Computed maximum atomic spin moment and lattice parameter a for crystals of space group P3m1 that contain sulfur

For 10 crystals of space group P3m1 that contain sulfur we calculated the maximum atomic spin moment and lattice parameter a with PBE+D3(BJ), using the unnamed code. The results are collected in the table below.

```
crystal    max. spin moment of an atom (μB)  a (Å)
Zr3VSe7S                                1.2  3.645
VSn2Se3S3                               1.2  3.636
V2Sn2SeS7                               1.1  3.496
Hf2V2SeS7                               1.0  3.454
VBiSe2S2                                0.8  3.427
VMoTe2S2                                0.6  3.329
ScVSe2S2                                0.8  3.329
V2TeS3                                  0.7  3.230
ReW3Se3S5                               0.4  3.215
VMoSeS3                                 0.6  3.176
```

In most rows, a larger maximum atomic spin moment is paired with a larger lattice parameter a. Treat this as a tendency, not a rule. A counterexample: V2TeS3 (maximum atomic spin moment 0.7 μB, lattice parameter a 3.230 Å) and VMoTe2S2 (maximum atomic spin moment 0.6 μB, lattice parameter a 3.329 Å). The maximum atomic spin moment of V2TeS3 is larger, yet its lattice parameter a is smaller. Calculations of this kind do not tell us whether all of these crystals can be made, and some of them exist only on paper.